**Band gap, formation energy and lattice parameter a: results for crystals of space group P-4m2**

We ran rVV10 calculations in VASP for 10 crystals of space group P-4m2. The table shows the resulting band gap, formation energy and lattice parameter a.

| crystal | band gap (eV) | formation energy (eV/atom) | a (Å) |
|---|---|---|---|
| CdCoSe2 | 0.00 | −0.01 | 4.3437 |
| Pb2SeO | 0.00 | −0.45 | 4.9121 |
| NbW7 | 0.00 | 0.08 | 5.1482 |
| TaSiGe2 | 0.00 | 0.66 | 3.9964 |
| ZnCoS2 | 0.41 | −0.37 | 3.9567 |
| HfTiN2F2 | 2.13 | −2.24 | 3.5958 |
| HfSiGe2 | 0.00 | 0.38 | 4.0672 |
| Pb2SO | 0.19 | −0.63 | 4.7567 |
| HfSnN2F2 | 1.37 | −1.73 | 3.6846 |
| W7Mo | 0.00 | 0.09 | 5.1260 |

- Across the table, the lattice parameter a ranges from 3.5958 Å for HfTiN2F2 to 5.1482 Å for NbW7.
- The band gap and the lattice parameter a mostly run against each other: a larger band gap usually means a smaller lattice parameter a.
- Compare Pb2SO and TaSiGe2. Pb2SO has a larger band gap (0.19 eV, against 0.00 eV for TaSiGe2), but a larger lattice parameter a (4.7567 Å, against 3.9964 Å).
- Crystals that contain hafnium (3 of them) average 3.7825 Å in lattice parameter a, the rest 4.6057 Å.